### Calculated outward shift of the neighbours and maximum shift of a host atom of cobalt vacancies

In what follows, 8 cobalt vacancies are compared by their outward shift of the neighbours and maximum shift of a host atom, all calculated with PET-MAD-S 1.6 in UPET 0.3.1.

```
crystal	crystal structure	defect	mean outward shift of neighbours (Å)	max. shift of a host atom (Å)
Al5Co2	P6_3/mmc	Co vacancy (12-fold site), cell of 27 atoms	0.0	0.08
TiCoSi	P-62m	Co vacancy, cell of 26 atoms	0.0	0.10
LaCo2B2	I4/mmm	Co vacancy, cell of 24 atoms	0.0	0.07
TaNbCo6	P-6m2	Co vacancy (site 2 of 2), cell of 23 atoms	0.0	0.09
Co3NiSi8	Cmmm	Co vacancy (site 1 of 2), cell of 23 atoms	0.0	0.06
CoSi	P2_13	Co vacancy, cell of 31 atoms	0.0	0.10
AlCo	CsCl type	Co vacancy, cell of 31 atoms	-0.1	0.06
CoNiSi4	I4_1/amd	Co vacancy, cell of 23 atoms	-0.1	0.10
```

Within this set, knowing the outward shift of the neighbours gives no clear indication of the maximum shift of a host atom. Among the 4 crystals that contain silicon, the mean maximum shift of a host atom is 0.09 Å, compared with 0.07 Å for the remaining ones.